Computed volume per atom and band gap: crystals that contain gallium

For this exercise we took 16 crystals that contain gallium and calculated their volume per atom and band gap with r2SCAN, using the unnamed plane-wave code. The results are in the table.

\begin{tabular}{lrrr}
\hline
crystal & structure & volume per atom (Å³) & band gap (eV) \\
\hline
Lu3GaO6 & R-3 & 12.8 & 4.4 \\
GaBiTeO6 & P312 & 12.8 & 2.8 \\
Ga4Te2Se3S & Cm & 28.4 & 2.1 \\
Ca2GaAgSe4 & I-42m & 30.0 & 1.7 \\
Al3Ga2InAs6 & Pm & 23.7 & 1.4 \\
Ga3InB2P6 & C2 & 17.7 & 1.3 \\
AlGa5As6 & R3 & 22.8 & 1.1 \\
AlGa2InAs4 & Cm & 24.2 & 0.9 \\
GaTlSe2 & I4/mcm & 26.7 & 0.8 \\
Ga4SbAs2P & Pmm2 & 23.5 & 0.7 \\
Al2GaInSb4 & Cm & 30.7 & 0.5 \\
AlGaBSb3 & Imm2 & 25.3 & 0.2 \\
YGaAu & P6\_3/mmc & 20.8 & 0.0 \\
ScGaO3 & I4/mcm & 11.8 & 0.0 \\
Ga3InN & Pm-3m & 16.9 & 0.0 \\
Ga2SnPbAs2P2 & Cm & 21.9 & 0.0 \\
\hline
\end{tabular}

Sorting the crystals by volume per atom did not put the band gap in any clear order.